## Density of states near the Fermi level and change in volume per atom in niobium-doped crystals

The table lists the density of states near the Fermi level and change in volume per atom of 10 niobium-doped crystals. All values were calculated with r2SCAN+SOC in the unnamed code.

```
crystal  crystal structure                      defect  DOS within 0.4 eV of the Fermi level (states/eV per atom)  change in volume (%)
TiAlCu2            Heusler  Nb-doped, cell of 32 atoms                                                        0.4                 0.542
VMoB4                 Pmmm  Nb-doped, cell of 24 atoms                                                        0.4                 2.236
HfB2                P6/mmm  Nb-doped, cell of 24 atoms                                                        0.1                -0.909
WSi4C5                 R3m  Nb-doped, cell of 40 atoms                                                        0.2                 0.687
VRu              CsCl type  Nb-doped, cell of 32 atoms                                                        1.4                 1.258
TaAl3               I4/mmm  Nb-doped, cell of 36 atoms                                                        0.2                 0.087
GaMo2C            P6_3/mmc  Nb-doped, cell of 32 atoms                                                        0.6                 0.515
W2B                 I4/mcm  Nb-doped, cell of 24 atoms                                                        0.5                 0.679
ZrB2                P6/mmm  Nb-doped, cell of 24 atoms                                                        0.1                -1.434
AlRu             CsCl type  Nb-doped, cell of 32 atoms                                                        0.7                 1.256
```

The change in volume per atom and the density of states near the Fermi level tend to rise together. A larger change in volume per atom usually goes with a higher density of states near the Fermi level. Nb-doped WSi4C5 and Nb-doped GaMo2C break the pattern. The change in volume per atom is 0.687 % for Nb-doped WSi4C5 and 0.515 % for Nb-doped GaMo2C. The density of states near the Fermi level is 0.2 states/eV per atom for Nb-doped WSi4C5 and 0.6 states/eV per atom for Nb-doped GaMo2C, so that of Nb-doped WSi4C5 is lower. The change in volume per atom of Nb-doped VRu (1.258 %) is close to that of Nb-doped AlRu (1.256 %). The density of states near the Fermi level is not. It is 1.4 states/eV per atom for Nb-doped VRu and 0.7 states/eV per atom for Nb-doped AlRu.